Given: the elastic constant C12 and maximum zone-centre phonon frequency without LO shift of 10 crystals of two elements, as calculated with RPBE in SIESTA 5.4.2.

| crystal | structure | C12 (GPa) | max. phonon at Γ, no LO shift (cm⁻¹) |
|---|---|---|---|
| Hf2Co | antifluorite | 73.24 | 195.70 |
| GaN | wurtzite | 98.26 | 640.05 |
| RhW | P4/mmm | 94.66 | 177.53 |
| GaAs | zinc blende | 41.37 | 248.29 |
| CoAg | WC type | 109.78 | 209.09 |
| FeCo | CsCl type | 127.13 | 183.97 |
| NiSi2 | fluorite | 115.66 | 308.97 |
| Al2Co | CdI2 type | 111.86 | 382.05 |
| CdS | zinc blende | 38.54 | 207.63 |
| Al2Re | CdI2 type | 109.18 | 382.28 |

Across this table, elastic constant C12 and maximum zone-centre phonon frequency without LO shift vary without a clear connection. The highest elastic constant C12 belongs to FeCo, at 127.13 GPa, and the lowest elastic constant C12 to CdS, at 38.54 GPa.